The table below lists the mean nearest-neighbour distance, minimum direct gap and formation energy of 11 crystals of space group I-4, calculated with PBEsol in VASP.

```
crystal,mean nearest-neighbour distance (Å),minimum direct gap (eV),formation energy (eV/atom)
BeMoO4,1.640,4.242,-2.291
SrZrHfPbO6,2.179,3.408,-3.034
MgZrHfPbO6,2.141,3.120,-2.799
Ti2SiGeO8,1.767,2.588,-2.627
SrCaGaSbO6,2.081,1.905,-2.340
GaCu2BS4,2.064,1.827,-0.511
YAlIn2N4,2.018,1.587,-0.727
Ga5SbP4,2.381,1.353,-0.323
Mg2SiSnAs4,2.457,1.024,-0.276
Cu2GePbS4,2.345,0.939,-0.293
AlInCu2Se4,2.423,0.276,-0.504
```

The largest minimum direct gap in the table belongs to BeMoO4 (4.242 eV), the smallest to AlInCu2Se4 (0.276 eV). Compare the minimum direct gap and formation energy columns: a larger minimum direct gap tends to go with a lower formation energy.

MgZrHfPbO6 and BeMoO4 break the rule: BeMoO4 has a larger minimum direct gap (4.242 eV against 3.120 eV) and still a higher formation energy (-2.291 eV/atom against -2.799 eV/atom). Averaged over the 5 crystals that contain oxygen, the minimum direct gap is 3.053 eV. The remaining crystals average 1.168 eV.